## Change in volume per atom, density of states near the Fermi level and distance to the site's neighbours of point defects in crystals that contain nickel from calculation

We calculated the change in volume per atom, density of states near the Fermi level and distance to the site's neighbours of 11 point defects in crystals that contain nickel with PBE in VASP, and the table collects the results.

| crystal | crystal structure | defect | change in volume (%) | DOS within 0.4 eV of the Fermi level (states/eV per atom) | mean distance to neighbours (Å) |
|---|---|---|---|---|---|
| Al2NiCu | P4/mmm | 25% Ga | 0.676 | 0.24 | 2.7275 |
| CoNi3Si8 | P4/mmm | Fe-doped, cell of 48 atoms | −0.640 | 0.20 | 2.3134 |
| NiIrSi2 | Pmn2_1 | 25% Pt | 2.575 | 0.21 | 2.6513 |
| FeNiPt | P3m1 | 25% Co, −1% biaxial strain in the (0001) plane | −0.365 | 0.96 | 2.6092 |
| TiCoNiSi6 | P3m1 | 16.7% Ga | 2.815 | 0.37 | 2.6114 |
| TaNb2Co8Ni | Pmm2 | 12.5% Mn | 0.572 | 1.03 | 2.5897 |
| Fe2NiPt | Cmmm | 12.5% Co | 0.139 | 0.80 | 2.6214 |
| Co3Ni2Si10 | C2/m | 10% Al | 1.453 | 0.29 | 2.3931 |
| NiGe | Pnma | As-doped, cell of 32 atoms | 0.210 | 0.36 | 2.4263 |
| ScNi2Si2 | I4/mmm | 25% Co | −0.590 | 0.65 | 2.2599 |
| NiSi2 | R-3m | 25% Sb, −2% biaxial strain in the (111) plane | 16.833 | 0.38 | 2.9295 |

The distance to the site's neighbours and the change in volume per atom tend to rise together: a larger distance to the site's neighbours usually means a larger change in volume per atom. Fe2NiPt with 12.5% Co and Co3Ni2Si10 with 10% Al go against this tendency: Fe2NiPt with 12.5% Co has the larger distance to the site's neighbours (2.6214 Å against 2.3931 Å), yet its change in volume per atom, 0.139 %, is smaller than that of Co3Ni2Si10 with 10% Al, 1.453 %. Al2NiCu with 25% Ga and TiCoNiSi6 with 16.7% Ga also do not follow the rule. Judged by distance to the site's neighbours, Al2NiCu with 25% Ga ranks above TiCoNiSi6 with 16.7% Ga (2.7275 Å against 2.6114 Å), whereas its change in volume per atom is smaller than that of TiCoNiSi6 with 16.7% Ga, at 0.676 % compared with 2.815 %. Among these crystals, Fe-doped CoNi3Si8 has the smallest change in volume per atom, −0.640 %, while that of NiSi2 with 25% Sb is largest, 16.833 %.